# Band gaps of crystals of four elements

Using revPBE in ABINIT, we obtained the band gaps of 13 crystals of four elements. The table shows them. The crystal structures were relaxed with PBEsol beforehand. The mean atomic mass follows directly from the composition. It is not computed.

```
crystal     structure  band gap (eV)  mean atomic mass (u)
TiSnPb2O6        P4mm            2.3                  67.7
Y2Al3Ga3N8         Pm            2.3                  36.2
Li2GePbSe4        I-4            0.7                  76.2
TaVCN          Pmn2_1            0.0                  64.5
CsPbBrCl2      P4/mmm            1.8                  98.2
Li2NbBiO6         R-3            1.5                  41.2
Ir2WMoO10          Cm            0.0                  58.9
AlGaInN3         P3m1            0.7                  42.3
K2CuAsCl6       Fm-3m            0.5                  42.9
ZrTiPb2O6        I4mm            2.3                  64.9
HfTiPb2O6        P4mm            2.5                  73.7
ZrTiPb2O6        I4/m            2.2                  64.9
NaLiH4N2         Fdd2            2.5                   7.7
```

The 4 crystals that contain titanium have a mean band gap of 2.3 eV. The others have a mean of 1.1 eV. No clear trend connects the band gap with the mean atomic mass in this set.